## Formation energy and volume per atom of crystals that contain molybdenum

Listed here are 10 crystals that contain molybdenum together with their formation energy and volume per atom. The values come from PBEsol calculations run in VASP 6.6.1. The mean atomic mass is not a result of the calculations. It follows directly from the formula.

```
crystal,structure,mean atomic mass (u),formation energy (eV/atom),volume per atom (Å³)
Rb2HgMoF6,Fm-3m,58.1,-2.28,22.1
Ti3Cr2MoN6,P-6,35.6,-1.05,9.6
FeWMoB2,Cmmm,71.5,-0.47,10.3
Nb3Al2Mo3,R32,77.6,-0.23,15.9
Fe2NiMo2Si4,P3m1,52.7,-0.16,13.6
W3Mo2,C2/m,148.7,-0.01,15.6
CoMo15,Pm-3m,93.6,0.06,15.1
HfNbRu2Mo4,P4/mmm,107.2,0.07,15.5
PdRuMo2,P4/mmm,99.8,0.24,15.0
NbMo3,P2_1/m,95.2,0.27,16.2
```

On the whole, the formation energy and the mean atomic mass rise together: a higher formation energy mostly goes with a higher mean atomic mass. The trend does not hold for NbMo3 and W3Mo2. Although NbMo3 has a higher formation energy (0.27 eV/atom versus −0.01 eV/atom), its mean atomic mass is lower, at 95.2 u compared with 148.7 u. The formation energy is highest for NbMo3 and lowest for Rb2HgMoF6, with values of 0.27 eV/atom and −2.28 eV/atom.